### Volume per atom, density of states near the Fermi level and density for crystals of two elements

For 11 crystals of two elements, the volume per atom, density of states near the Fermi level and density were calculated with vdW-DF-cx in SIESTA. The values are given below. Mean atomic masses are taken from the formulas, not from the calculations.

| crystal | structure | volume per atom (Å³) | DOS within 0.2 eV of the Fermi level (states/eV per atom) | mean atomic mass (u) | density (g/cm³) |
|---|---|---|---|---|---|
| NbSi2 | I4/mmm | 14.71 | 0.3 | 49.7 | 5.609 |
| NbN | WC type | 10.78 | 0.1 | 53.5 | 8.235 |
| HfS | NiAs type | 16.67 | 0.3 | 105.3 | 10.488 |
| Zr3Au | Pm-3n | 20.40 | 1.0 | 117.7 | 9.579 |
| Sc2Si | P6_3/mmc | 18.73 | 1.3 | 39.3 | 3.488 |
| HfN | rock salt | 11.54 | 0.3 | 96.2 | 13.849 |
| GaGe | zinc blende | 23.99 | 0.6 | 71.2 | 4.926 |
| NbS | WC type | 15.42 | 0.6 | 62.5 | 6.729 |
| ZnNi | R-3m | 11.82 | 0.8 | 62.0 | 8.717 |
| TaN | P-62m | 11.31 | 0.1 | 97.5 | 14.312 |
| Al3Ir5 | Cmmm | 13.96 | 0.8 | 130.3 | 15.492 |

A tendency is seen for the mean atomic mass to be higher in crystals whose density is higher. Against the tendency, the mean atomic mass of NbN is lower than that of GaGe (53.5 u against 71.2 u), although NbN has the higher density (8.235 g/cm³ against 4.926 g/cm³).

Although the atoms of GaGe are heavier on average than those of NbN, its density is lower. The volume per atom is 23.99 Å³ for GaGe and 10.78 Å³ for NbN, and since density is mean atomic mass over volume per atom, the larger volume explains the result. Split by whether they contain nitrogen, the crystals give mean densities of 12.132 g/cm³ (3 crystals) and 8.129 g/cm³ (the rest).